# Results for films that contain sulfur: ionisation energy, band gap and electron affinity

Using SIESTA 5.4.2 with PBEsol+D3, we computed ionisation energy, band gap and electron affinity for 7 films that contain sulfur. The values follow. All crystal structures had been relaxed with PBE before these calculations.

| crystal | crystal structure | film | ionisation energy (eV) | band gap (eV) | electron affinity (eV) |
|---|---|---|---|---|---|
| MgZn3Se2S2(11-20) | P3m1 | 10.0 Å | 5.819 | 2.378 | 3.4 |
| ZnS(10-10) | P6_3mc | 13.3 Å | 5.914 | 2.039 | 3.9 |
| CuBiSCl2(100) | Cmcm | 4.0 Å | 6.166 | 1.608 | 4.6 |
| CsGaS2(001) | C2/c | 16.6 Å | 4.986 | 2.757 | 2.2 |
| MgCd2SeS2(11-20) | P3m1 | 6.3 Å | 5.885 | 2.173 | 3.7 |
| Cd3Hg2SeS4(11-20) | R3m | 6.4 Å | 5.593 | 1.511 | 4.1 |
| MgZn4SeS4(11-20) | R3m | 3.9 Å | 6.223 | 3.412 | 2.8 |

- Broadly, a crystal with a larger electron affinity has a smaller band gap.
- One case against the tendency is CuBiSCl2(100) versus Cd3Hg2SeS4(11-20): electron affinity 4.6 eV against 4.1 eV, but band gap 1.608 eV against 1.511 eV, so the band gap of CuBiSCl2(100) is larger.
- With 4.6 eV, CuBiSCl2(100) tops the table in electron affinity. At the bottom is CsGaS2(001), with 2.2 eV.